Below are 7 crystals of space group P3m1 that contain bismuth with their formation energy and lattice parameter c, all calculated with AM05 using SIESTA 5.4.2.

| crystal | formation energy (eV/atom) | c (Å) |
|---|---|---|
| InAg9BiSb | 0.02 | 7.33 |
| InAg9SnBi | 0.01 | 7.32 |
| GaInAg9Bi | 0.02 | 7.23 |
| InAg9GeBi | 0.04 | 7.23 |
| InAg9AuBi | 0.00 | 7.22 |
| Li3LaBiP | −0.83 | 7.20 |
| NaBiTeSe | −0.46 | 6.42 |

InAg9BiSb has the largest lattice parameter c in the table, 7.33 Å. NaBiTeSe has the smallest lattice parameter c, 6.42 Å. As a tendency, the formation energy is higher where the lattice parameter c is larger.

An exception: InAg9BiSb has a larger lattice parameter c than InAg9GeBi (7.33 Å against 7.23 Å), and still its formation energy of 0.02 eV/atom is lower than that of InAg9GeBi, 0.04 eV/atom. The lattice parameter c of InAg9GeBi, 7.23 Å, is close to that of Li3LaBiP, 7.20 Å. The formation energy is not: 0.04 eV/atom for InAg9GeBi, −0.83 eV/atom for Li3LaBiP.